Table of net spin moment per atom and work function for films that contain oxygen

For 8 films that contain oxygen, we calculated the net spin moment per atom and work function with LDA, using Quantum ESPRESSO 7.5. The results are collected in the table below.

\begin{tabular}{lrrrr}
\hline
crystal & crystal structure & film & net moment per atom (μB) & work function (eV) \\
\hline
Li2CuO2(010) & Immm & 3.6 Å & 0.194 & 3.05 \\
ZnNi2O3(110) & – & 9 Å, Zn at the surface & 0.000 & 4.39 \\
CdNiO2(11-20) & P3m1 & 4.9 Å & 0.500 & 4.84 \\
RbFeMo2O8(10-10) & P-3m1 & 4.9 Å & 0.208 & 4.94 \\
V2Mn2O7(010) & C2/m & 12.8 Å & 0.909 & 4.95 \\
V5Se2O8(100) & – & 11 Å, Se at the surface & 0.271 & 5.09 \\
V5S2O8(100) & – & 11 Å, S at the surface & 0.233 & 5.81 \\
MnO2(100) & Pnma & 18.1 Å & 0.999 & 6.84 \\
\hline
\end{tabular}

The net spin moment per atom and the work function broadly follow each other in this table: where one is larger, the other is mostly larger. Compare CdNiO2(11-20) and V5S2O8(100): CdNiO2(11-20) has a larger net spin moment per atom, 0.500 μB against 0.233 μB, and still its work function of 4.84 eV is smaller than the 5.81 eV of V5S2O8(100). Of all entries, MnO2(100) has the largest net spin moment per atom (0.999 μB), while ZnNi2O3(110) has the smallest (0.000 μB).